The table below lists the electron affinity, band gap and ionisation energy of 10 films with (11-20) faces, calculated with HSE06@PBE in GPAW. Structural relaxation had been done earlier, with r2SCAN.

```
crystal	crystal structure	film	electron affinity (eV)	band gap (eV)	ionisation energy (eV)
Tl3AsSe3(11-20)	R3m	4.9 Å	2.5	2.40	4.901
NaYS2(11-20)	R-3m	6.0 Å	2.3	2.88	5.186
AlGa2As3(11-20)	P3m1	4.0 Å	3.4	2.40	5.773
CdHgS2(11-20)	R3m	8.3 Å	4.4	1.97	6.408
MgCdS2(11-20)	R3m	8.1 Å	3.6	3.36	6.956
MgZnSeS(11-20)	P3m1	4.0 Å	3.0	4.05	7.027
MgZnO2(11-20)	P3m1	8.2 Å	3.3	3.90	7.151
PbSbAsO6(11-20)	P312	5.2 Å	3.2	4.69	7.850
GaInO3(11-20)	R3c	7.9 Å	5.3	2.83	8.088
KAsF6(11-20)	R-3	3.7 Å	2.9	8.37	11.227
```

As a rule, though with some exceptions, the crystals with the larger band gaps also have the higher ionisation energies. MgZnSeS(11-20) goes against this trend. Its band gap is larger than that of GaInO3(11-20), 4.05 eV against 2.83 eV. Yet its ionisation energy is lower, 7.027 eV against 8.088 eV.